For 10 crystals of space group P4/mmm, the Debye temperature and density were calculated at the MACE-MPA-0 level using MACE. The results are collected in the following table. Calculations of this type do not establish that all of these crystals can be made, and some have never been more than a model.

| crystal | elastic Debye temperature (K) | density (g/cm³) |
|---|---|---|
| Ta5CoMo4 | 315 | 13.641 |
| AlCo2W | 482 | 11.105 |
| Mn2Ni9Pt | 455 | 9.852 |
| Nb2MnFe | 394 | 8.542 |
| BaSn2PbO6 | 432 | 7.856 |
| SrCaHf2O6 | 495 | 6.887 |
| Al2NiRu | 561 | 6.875 |
| Ba2ZrSnO6 | 482 | 6.406 |
| Ba2CaSn3O9 | 487 | 6.335 |
| BaSr2PbO | 231 | 5.905 |

No clear trend connects the Debye temperature with the density for these crystals. Although the Debye temperature of AlCo2W (482 K) nearly equals that of Ba2CaSn3O9 (487 K), the density differs clearly, 11.105 g/cm³ for AlCo2W and 6.335 g/cm³ for Ba2CaSn3O9.